The table lists the lattice parameter a and minimum direct gap of 9 crystals with the zinc-blende structure, calculated with r2SCAN in VASP. Unlike the other columns, the mean atomic mass follows directly from the formula.

```
crystal   a (Å)  mean atomic mass (u)  minimum direct gap (eV)
LaAs     6.7967                   107                     1.68
LiI      6.4117                    67                     5.05
GaSb     6.1353                    96                     0.39
ScAs     6.0961                    60                     1.89
BeTe     5.6626                    68                     4.03
ZnS      5.3891                    49                     2.71
BeSe     5.1672                    44                     5.02
BeS      4.8730                    21                     6.24
BeO      3.8013                    13                     8.49
```

The lattice parameter a ranges from 3.8013 Å for BeO to 6.7967 Å for LaAs. Crystals with a larger lattice parameter a tend to have a higher mean atomic mass. The tendency does not hold for LiI and GaSb. The lattice parameter a of LiI is larger, 6.4117 Å against 6.1353 Å, but its mean atomic mass, 67 u, is lower than that of GaSb, 96 u.